Lattice parameter c, mean nearest-neighbour distance and density across a set of crystals of space group C222 that contain sulfur

The 11 crystals of space group C222 that contain sulfur in the following table are characterised by their lattice parameter c, mean nearest-neighbour distance and density, each value being the result of a calculation with PBEsol in VASP 6.6.1.

| crystal | c (Å) | mean nearest-neighbour distance (Å) | density (g/cm³) |
|---|---|---|---|
| Zn3Te2S | 5.831 | 2.45 | 5.39 |
| MgZn2S3 | 5.465 | 2.35 | 3.43 |
| Ge2BiSb3S8 | 7.702 | 2.67 | 5.07 |
| Zr2HfTiS8 | 7.036 | 2.45 | 4.20 |
| Zr2HfNbS8 | 7.050 | 2.47 | 4.61 |
| Sc2GeSnSb2S8 | 7.605 | 2.59 | 4.20 |
| ZrHfTi2S8 | 6.956 | 2.42 | 4.12 |
| La4Te2SO3 | 5.970 | 2.62 | 6.29 |
| AlSi2S6 | 7.291 | 2.13 | 1.86 |
| Zr2HfVS8 | 6.998 | 2.42 | 4.33 |
| Zr2HfGeS8 | 7.005 | 2.44 | 4.08 |

- The highest density in the table belongs to La4Te2SO3 and the lowest to AlSi2S6, the two values being 6.29 g/cm³ and 1.86 g/cm³.
- A tendency can be seen between the two properties, in that a larger mean nearest-neighbour distance usually comes with a higher density.
- The tendency does not hold everywhere. Compared with Zn3Te2S, Sc2GeSnSb2S8 has the larger mean nearest-neighbour distance (2.59 Å against 2.45 Å) but a density that is lower, 4.20 g/cm³ against 5.39 g/cm³.